Calculated with LDA in Quantum ESPRESSO: density of states near the Fermi level and work function of 16 films with (11-20) faces. The crystal structures were relaxed beforehand with PBE.

```
crystal	crystal structure	film	DOS within 0.2 eV of the Fermi level (states/eV per atom)	work function (eV)
Zr2Hf3W5C5(11-20)	–	8 Å, Zr at the surface	0.7	3.62
ZrNb2N3(11-20)	–	9 Å, Zr at the surface	0.6	3.87
LaAl2Ge2(11-20)	P-3m1	6.5 Å	0.3	3.89
ZrNbN2(11-20)	P-6m2	9.2 Å	0.6	4.03
Hf3Ta2W5C5(11-20)	–	8 Å, Ta at the surface	0.6	4.14
Nb2InN3(11-20)	–	9 Å, In at the surface	0.3	4.20
TaNbN2(11-20)	P-6m2	8.9 Å	0.4	4.29
NbN(11-20)	WC type	5.9 Å	0.7	4.29
NbMoN2(11-20)	P-6m2	8.9 Å	0.4	4.47
TaN(11-20)	WC type	10.3 Å	0.4	4.69
Cu(11-20)	hcp	7.7 Å	0.4	4.80
Ru(11-20)	hcp	9.5 Å	1.4	4.83
Al3NiPt(11-20)	P3m1	6.2 Å	0.4	4.86
Ni(11-20)	–	8 Å, Ni at the surface	1.9	4.87
Al3PtIr(11-20)	P3m1	8.4 Å	0.5	5.00
Ni2Pd(11-20)	–	8 Å, Pd at the surface	2.0	5.24
```

5.24 eV for Ni2Pd(11-20) is the largest work function listed. The smallest is 3.62 eV, for Zr2Hf3W5C5(11-20). Across these crystals, density of states near the Fermi level does not follow work function in any clear way. Mean work function: 3.84 eV for the 3 crystals that contain zirconium, 4.58 eV for the others.